## Formation energy, effective electron mass and mean nearest-neighbour distance of crystals that contain germanium

For 14 crystals that contain germanium, the table reports formation energy, effective electron mass and mean nearest-neighbour distance as obtained from calculations with r2SCAN+rVV10. These calculations were carried out in the unnamed code. Unlike the other columns, the mean atomic mass comes from the formula alone.

```
crystal        structure  formation energy (eV/atom)  electron mass (mₑ)  mean nearest-neighbour distance (Å)  mean atomic mass (u)
Ge2SnN4             Imma                     −0.0149               0.175                                 1.95                    46
Ge4Se3S               Pm                     −0.2378               0.270                                 2.50                    70
Ge3N2O3             Cmcm                     −0.9679               0.238                                 1.88                    37
Ge3Sn5O8            Imm2                     −1.3098               0.252                                 2.11                    59
MgGe3Sn2O6          Pmm2                     −1.4327               0.524                                 2.04                    48
Cs2Ge2O3            R-3m                     −1.5569               0.351                                 2.23                    66
Hf3Ge3N4O6          Amm2                     −1.8743               0.340                                 1.94                    57
HfGeSn2O8           Pmm2                     −2.1785               0.258                                 1.97                    51
Y2Ge2O5            P-3m1                     −2.2552               0.437                                 2.29                    45
Mg4SiGeSn2O12         R3                     −2.4887               0.366                                 1.91                    31
HfTi2GeO8           Pmm2                     −2.9487               0.545                                 1.89                    40
Ca2ZrGeO6           Amm2                     −2.9765               0.437                                 1.96                    34
Sr2ZrGeO6           Amm2                     −3.0593               0.369                                 2.05                    44
Ba2ZrGeO6           Amm2                     −3.0607               0.375                                 2.08                    53
```

Where the effective electron mass is larger, the formation energy is usually lower. The trend does not hold for MgGe3Sn2O6 relative to Mg4SiGeSn2O12. The effective electron mass is larger for MgGe3Sn2O6 (0.524 mₑ) than for Mg4SiGeSn2O12 (0.366 mₑ). The formation energy of MgGe3Sn2O6 (−1.4327 eV/atom) is nonetheless higher than that of Mg4SiGeSn2O12 (−2.4887 eV/atom). The mean effective electron mass is 0.251 mₑ over the 3 crystals that contain nitrogen. Over all other crystals it is 0.380 mₑ. HfTi2GeO8 shows the largest effective electron mass in the table, with 0.545 mₑ. Ge2SnN4 lies at the other end, with 0.175 mₑ. In the series Ca2ZrGeO6 0.437 mₑ, Sr2ZrGeO6 0.369 mₑ, Ba2ZrGeO6 0.375 mₑ, one element moves down a group while the rest stays fixed. The effective electron mass does not change in one direction along it.